The table gives calculated maximum shift of a host atom and outward shift of the neighbours for 11 germanium vacancies. The calculations were done in VASP at the r2SCAN level.

```
crystal     crystal structure                                                defect  max. shift of a host atom (Å)  mean outward shift of neighbours (Å)
TiSiGe                   Fdd2                          Ge vacancy, cell of 35 atoms                           0.15                                -0.044
Ge4SnTe4S                 R3m            Ge vacancy (site 1 of 4), cell of 29 atoms                           0.19                                 0.053
W2Si3Ge                  Amm2                          Ge vacancy, cell of 35 atoms                           0.20                                -0.053
Ge7Te6Se                   R3            Ge vacancy (site 3 of 3), cell of 27 atoms                           0.29                                 0.035
SiGe7                   P-4m2            Ge vacancy (site 1 of 4), cell of 31 atoms                           0.32                                -0.219
Ge                   P6_3/mmc            Ge vacancy (site 1 of 2), cell of 31 atoms                           0.35                                -0.158
GeSn2Te2Se               P3m1                          Ge vacancy, cell of 23 atoms                           0.39                                 0.032
Si3Ge2                   R-3m           Ge vacancy (next to 4 Ge), cell of 29 atoms                           0.39                                -0.368
SiGe2C                  P-4m2                          Ge vacancy, cell of 31 atoms                           0.55                                -0.092
Si6GeSn                   R3m                          Ge vacancy, cell of 31 atoms                           1.22                                -0.369
Si3Ge3Sn2                  Pm  Ge vacancy (next to 2 Ge and 2 Si), cell of 31 atoms                           2.25                                -0.633
```

Looking at the outward shift of the neighbours, the two ends are the Ge vacancy in Ge4SnTe4S (0.053 Å) and the Ge vacancy in Si3Ge3Sn2 (-0.633 Å). Most of the time, the crystals whose maximum shift of a host atom is larger are the ones whose outward shift of the neighbours is smaller. The Ge vacancy in GeSn2Te2Se and the Ge vacancy in SiGe7 depart from this pattern. The maximum shift of a host atom is larger for the Ge vacancy in GeSn2Te2Se (0.39 Å) than for the Ge vacancy in SiGe7 (0.32 Å), yet the outward shift of the neighbours of the Ge vacancy in GeSn2Te2Se, at 0.032 Å, is larger than the -0.219 Å found for the Ge vacancy in SiGe7. The Ge vacancy in Ge7Te6Se compared with the Ge vacancy in TiSiGe does not follow the tendency either. With 0.29 Å against 0.15 Å, the Ge vacancy in Ge7Te6Se has the larger maximum shift of a host atom, yet the Ge vacancy in Ge7Te6Se has an outward shift of the neighbours of 0.035 Å, which is larger than the -0.044 Å we got for the Ge vacancy in TiSiGe.